Films that contain iron: maximum atomic spin moment and work function

Below are PBE results for 12 films that contain iron. The calculations were run in GPAW 26.7.0 and give the maximum atomic spin moment and work function of each crystal. Structural relaxation was done separately, using PBEsol.

```
crystal         crystal structure                     film  max. spin moment of an atom (μB)  work function (eV)
FeCo3(110)                   Pmmm                    6.0 Å                             2.612               3.785
FeCoB(110)                   Fmmm                    3.6 Å                             2.423               4.043
FeCo4(001)                   C2/m                    5.3 Å                             2.385               3.522
LiFe6Ge4(0001)               R-3m                   12.7 Å                             1.924               4.680
FeCu3(110)                      –  10 Å, Fe at the surface                             2.832               3.973
FePd(11-20)                  R-3m                    8.0 Å                             2.985               4.468
FePt(101)                  P4/mmm                    4.4 Å                             3.061               4.757
Fe2TeSe(11-20)              P-6m2                    7.8 Å                             1.619               4.139
Fe3Ni5Ru2(110)                  –   9 Å, Ru at the surface                             2.598               4.838
NbZn2Fe(110)               P4/mmm                    7.7 Å                             2.456               4.186
FeCo(11-20)                  R-3m                    8.7 Å                             2.824               3.479
Fe3Pt(111)             Cu3Au type                    8.5 Å                             2.761               4.911
```

No clear trend links the maximum atomic spin moment to the work function here. The 4 crystals that contain cobalt have a mean work function of 3.707 eV. For the others, the mean is 4.494 eV. Of all crystals listed, Fe3Pt(111) has the largest work function (4.911 eV). FeCo(11-20) has the smallest work function (3.479 eV).